Computed values for crystals of two elements: minimum direct gaps

Using GPAW with HSE06@PBE, the minimum direct gaps were calculated for 12 crystals of two elements, and the results are gathered in the table. Before these calculations, all structures were relaxed with PBEsol. Only the mean atomic mass is not computed here. It is fixed by the formula of each crystal.

| crystal | mean atomic mass (u) | minimum direct gap (eV) |
|---|---|---|
| CO2 (C222_1) | 14.7 | 9.38 |
| SiO2 (P4_2/mnm) | 20.0 | 7.64 |
| Al2O3 (Pbcn) | 20.4 | 7.43 |
| SiO2 (Fd-3m) | 20.0 | 7.18 |
| BaCl2 (P-62m) | 69.4 | 5.83 |
| CdF2 (fluorite) | 50.1 | 5.63 |
| SnO2 (C222_1) | 50.2 | 3.86 |
| Rb2Se (antifluorite) | 83.3 | 3.06 |
| K2Te (antifluorite) | 68.6 | 2.99 |
| ZnSe (wurtzite) | 72.2 | 2.43 |
| RuSe2 (Pa-3) | 86.3 | 1.11 |
| CdTe (P6_422) | 120.0 | 0.90 |

The largest minimum direct gap in the table belongs to CO2 (9.38 eV), and the smallest to CdTe (0.90 eV). In this set the mean atomic mass and the minimum direct gap pull in opposite directions: where the mean atomic mass is higher, the minimum direct gap is mostly smaller. Still, there are departures from the trend, such as BaCl2 and SnO2. Here BaCl2 has the higher mean atomic mass, at 69.4 u against 50.2 u, while its minimum direct gap is larger, at 5.83 eV against 3.86 eV. The mean minimum direct gap is 7.10 eV among the 5 crystals that contain oxygen and 3.14 eV among the rest.